Here we compare 11 films with (10-10) faces. We calculate their density of states near the Fermi level and work function with PBE, using SIESTA 5.4.2. Before these calculations, we relax the crystal structures with PBEsol.

```json
[
  {"crystal": "LaZnNi(10-10)", "crystal structure": "P-62m", "film": "6.2 Å", "DOS within 0.2 eV of the Fermi level (states/eV per atom)": 0.942, "work function (eV)": 2.082},
  {"crystal": "NbCu(10-10)", "crystal structure": "NiAs type", "film": "3.4 Å", "DOS within 0.2 eV of the Fermi level (states/eV per atom)": 2.243, "work function (eV)": 2.603},
  {"crystal": "ZrRuAs(10-10)", "crystal structure": "P-62m", "film": "17.0 Å", "DOS within 0.2 eV of the Fermi level (states/eV per atom)": 0.650, "work function (eV)": 3.254},
  {"crystal": "ZrVC2(10-10)", "crystal structure": "R-3m", "film": "4.5 Å", "DOS within 0.2 eV of the Fermi level (states/eV per atom)": 0.781, "work function (eV)": 3.411},
  {"crystal": "HfAl2(10-10)", "crystal structure": "P6_3/mmc", "film": "13.5 Å", "DOS within 0.2 eV of the Fermi level (states/eV per atom)": 0.448, "work function (eV)": 3.601},
  {"crystal": "TiS(10-10)", "crystal structure": "NiAs type", "film": "8.3 Å", "DOS within 0.2 eV of the Fermi level (states/eV per atom)": 1.119, "work function (eV)": 3.645},
  {"crystal": "Al3CoNi2(10-10)", "crystal structure": "P-3m1", "film": "10.5 Å", "DOS within 0.2 eV of the Fermi level (states/eV per atom)": 0.645, "work function (eV)": 4.217},
  {"crystal": "TiReSi(10-10)", "crystal structure": "P-62m", "film": "7.8 Å", "DOS within 0.2 eV of the Fermi level (states/eV per atom)": 0.761, "work function (eV)": 4.293},
  {"crystal": "TaSiC2(10-10)", "crystal structure": "P6_3mc", "film": "13.9 Å", "DOS within 0.2 eV of the Fermi level (states/eV per atom)": 0.246, "work function (eV)": 4.595},
  {"crystal": "CoSe(10-10)", "crystal structure": "NiAs type", "film": "6.2 Å", "DOS within 0.2 eV of the Fermi level (states/eV per atom)": 1.026, "work function (eV)": 4.752},
  {"crystal": "Pd(10-10)", "crystal structure": "P6_3/mmc", "film": "4.7 Å", "DOS within 0.2 eV of the Fermi level (states/eV per atom)": 1.756, "work function (eV)": 5.249}
]
```

Here the work function gives no clear guide to the density of states near the Fermi level. We find the largest work function for Pd(10-10), at 5.249 eV, and the smallest work function for LaZnNi(10-10), at 2.082 eV.